## Crystals of space group I-42m that contain oxygen: densities of states near the Fermi level

For 8 crystals of space group I-42m that contain oxygen, the densities of states near the Fermi level were calculated with PBEsol, using SIESTA. The results are given in the following table. The structures used were those relaxed previously with r2SCAN, a separate method. The mean atomic mass in the table is not a result of the calculations. It follows directly from the chemical formula.

```
crystal    DOS within 0.2 eV of the Fermi level (states/eV per atom)  mean atomic mass (u)
VAu3O4                                                         0.371                 88.23
SrLaNb2O6                                                      0.358                 50.83
LaLuTi2O6                                                      0.574                 50.56
SrLaZr2O6                                                      0.358                 50.50
KLaRu2O6                                                       0.603                 47.61
KLaNb2O6                                                       0.279                 45.98
SrLaTi2O6                                                      0.274                 41.83
Cu2SiO4                                                        0.606                 31.31
```

The highest density of states near the Fermi level in the table is that of Cu2SiO4, at 0.606 states/eV per atom, and the lowest is that of SrLaTi2O6, at 0.274 states/eV per atom. In this table the density of states near the Fermi level and the mean atomic mass show no clear relation. The 3 crystals that contain strontium have a mean density of states near the Fermi level of 0.330 states/eV per atom. The others have a mean of 0.487 states/eV per atom. These results say nothing about whether every crystal listed can be synthesised. Several exist only on paper.